We calculated the change in volume per atom and distance to the site's neighbours of 12 point defects in crystals that contain oxygen with MACE-MPA-0, using MACE, and list them in the following table.

```
crystal    crystal structure                      defect  change in volume (%)  mean distance to neighbours (Å)
SiO2                    Ima2                     6.25% N                 1.229                             1.64
MgZn5O6                 P31m  Al-doped, cell of 36 atoms                -0.432                             1.81
NaNbO3                   R3c                     8.33% N                 3.248                             1.81
Ga2O3                   C2/m                      25% Ge                 3.657                             1.87
Sr2TiRuO6             P4/mmm                     16.7% N                -0.156                             1.92
Mg6ZnSnO8               C2/m                    16.7% Al                 1.831                             1.94
WO3                   P4/ncc  Ti-doped, cell of 32 atoms                -0.198                             1.97
MgZnSi2O6                 R3                      25% Ga                 4.159                             1.98
NaTi2BiO6                 R3  In-doped, cell of 40 atoms                 2.071                             2.11
Mg3ZnO4                 P3m1  Au-doped, cell of 32 atoms                 1.910                             2.26
TiO                    P-62m                    5.56% Pb                 5.436                             2.53
Ba2HfTiO6              Fm-3m  Rb-doped, cell of 40 atoms                -0.225                             2.95
```

No clear trend connects change in volume per atom with distance to the site's neighbours in this set. Al-doped MgZn5O6 sits at the bottom of the change in volume per atom range with -0.432 %, and TiO with 5.56% Pb at the top with 5.436 %.